**The formation energy, elastic constant C44 and lattice parameter a of crystals with the rock-salt structure from calculation**

Listed below are the formation energy, elastic constant C44 and lattice parameter a of 9 crystals with the rock-salt structure. All values were calculated with r2SCAN in VASP 6.6.1.

| crystal | formation energy (eV/atom) | C44 (GPa) | a (Å) |
|---|---|---|---|
| SnSb | 0.0221 | 21 | 6.1335 |
| LaSe | -2.2661 | 18 | 6.1025 |
| HgTe | -0.0496 | 16 | 6.0939 |
| LaS | -2.4529 | 25 | 5.8832 |
| SrO | -3.0127 | 55 | 5.1695 |
| LaO | -3.1212 | 53 | 5.1430 |
| VSi | 0.0239 | 1 | 4.8718 |
| CaO | -3.2467 | 78 | 4.8060 |
| LiH | -0.4921 | 55 | 4.0075 |

CaO has the highest elastic constant C44 in the table (78 GPa), and VSi has the lowest elastic constant C44 (1 GPa). As a tendency, a lower elastic constant C44 is found together with a higher formation energy.

One exception is LiH, whose formation energy (-0.4921 eV/atom) is higher than that of LaS (-2.4529 eV/atom) while its elastic constant C44 (55 GPa) is higher than that of LaS (25 GPa). The 3 crystals that contain oxygen have a mean elastic constant C44 of 62 GPa, the others one of 23 GPa.